### Data set: shear modulus, elastic constant C33, Poisson's ratio and transverse speed of sound of crystals of four elements

This table lists the shear modulus, elastic constant C33, Poisson's ratio and transverse speed of sound of 13 crystals of four elements. We calculate all values with MACE-MPA-0 in MACE.

| crystal | structure | shear modulus (GPa) | C33 (GPa) | Poisson's ratio | transverse speed of sound (km/s) |
|---|---|---|---|---|---|
| NaScPBr | R3m | 20.2 | 58.6 | 0.2644 | 2.6 |
| BaSrCd4As4 | P-3m1 | 25.0 | 72.2 | 0.2828 | 2.1 |
| AlIn2AsP2 | I-4m2 | 30.5 | 100.1 | 0.3138 | 2.7 |
| In4SbP2N | R3m | 19.2 | 109.2 | 0.3584 | 1.9 |
| BeCdSeS | P3m1 | 22.9 | 147.2 | 0.3253 | 2.3 |
| Mg2ZnHgO4 | P4/mmm | 47.4 | 173.3 | 0.3439 | 2.6 |
| Li5MoAs2N | P4/mmm | 36.2 | 212.9 | 0.2536 | 3.0 |
| CuAgIrRu | P3m1 | 64.0 | 227.5 | 0.3321 | 2.2 |
| Ba4CaSn5O15 | P4/mmm | 81.6 | 254.2 | 0.2508 | 3.5 |
| LuScAl2O6 | P-3m1 | 97.8 | 268.1 | 0.2735 | 4.2 |
| ScAlGa2N4 | R3m | 116.6 | 449.9 | 0.2727 | 4.5 |
| Zr2Ta3C2N3 | I4mm | 111.4 | 529.8 | 0.3401 | 3.1 |
| Hf2Mo2CN3 | P3m1 | 111.4 | 550.9 | 0.3145 | 3.2 |

Crystals with a higher shear modulus mostly have a higher transverse speed of sound as well. CuAgIrRu and AlIn2AsP2 run against this tendency: CuAgIrRu has the higher shear modulus (64.0 GPa against 30.5 GPa), yet its transverse speed of sound is lower (2.2 km/s against 2.7 km/s). The transverse speed of sound ranges from 1.9 km/s for In4SbP2N to 4.5 km/s for ScAlGa2N4.